## A table of sheets that contain germanium and their electron affinity and ionisation energy

The table lists 12 sheets that contain germanium. For each one it gives the electron affinity and ionisation energy. All values were calculated with r2SCAN+rVV10 in VASP.

\begin{tabular}{lrrr}
\hline
crystal & form & electron affinity (eV) & ionisation energy (eV) \\
\hline
GeI2 & 2 layers & 3.66 & 6.0 \\
GeO & 3 layers & 3.63 & 5.1 \\
Sc2Ge2S5 & 2 layers & 5.03 & 6.1 \\
GeSnBi4Te8 & 2 layers & 4.27 & 5.1 \\
GeS & 2 layers & 3.47 & 5.1 \\
GeBi2Te4 & single layer & 4.17 & 5.4 \\
Sc2Ge2Se5 & 2 layers & 4.93 & 5.9 \\
GeSn2Se6 & 2 layers & 5.49 & 6.2 \\
GeSnSeS & 2 layers & 3.85 & 4.9 \\
GeH & 3 layers & 3.61 & 5.0 \\
GeSe & 2 layers & 3.55 & 5.0 \\
TiGeO3 & 2 layers & 4.16 & 5.6 \\
\hline
\end{tabular}

At the top for ionisation energy stands GeSn2Se6, with 6.2 eV. At the bottom stands GeSnSeS, with 4.9 eV. As a rule, the electron affinity goes up with the ionisation energy. It is a tendency, not a law. Not every crystal fits. GeI2 has a higher ionisation energy than GeSnBi4Te8, 6.0 eV against 5.1 eV. Yet its electron affinity is smaller, 3.66 eV against 4.27 eV. GeS and GeSnSeS also go against the trend. GeS has the higher ionisation energy, 5.1 eV against 4.9 eV. Yet its electron affinity is smaller, at 3.47 eV against 3.85 eV.